For 7 crystals of three elements, the effective electron mass, mean nearest-neighbour distance, effective hole mass and density were calculated with SCAN+rVV10, using VASP. The results are given in the table below.

| crystal | structure | electron mass (mₑ) | mean nearest-neighbour distance (Å) | hole mass (mₑ) | density (g/cm³) |
|---|---|---|---|---|---|
| Pb2SeS | P-4m2 | 0.4 | 2.86 | 0.5 | 5.88 |
| Sb2Te2Se3 | C2/m | 0.2 | 2.73 | 0.5 | 5.34 |
| Mg4Te3S | Cm | 0.3 | 2.62 | 0.5 | 3.52 |
| HgPtS2 | P3m1 | 0.3 | 2.62 | 0.6 | 8.30 |
| PdSnS | Pca2_1 | 0.7 | 2.50 | 0.4 | 7.41 |
| SrHfO3 | I4/mcm | 0.6 | 2.17 | 2.1 | 7.78 |
| Hf2CN4 | P-3m1 | 0.9 | 1.70 | 1.3 | 8.40 |

The effective electron mass and the mean nearest-neighbour distance mostly move in opposite directions. A crystal with a larger effective electron mass usually has a smaller mean nearest-neighbour distance. Comparing Pb2SeS with Mg4Te3S shows an exception. The effective electron mass of Pb2SeS is larger (0.4 mₑ against 0.3 mₑ), while its mean nearest-neighbour distance is larger (2.86 Å against 2.62 Å). Of the crystals in the table, Pb2SeS has the largest mean nearest-neighbour distance, at 2.86 Å, and Hf2CN4 has the smallest, at 1.70 Å.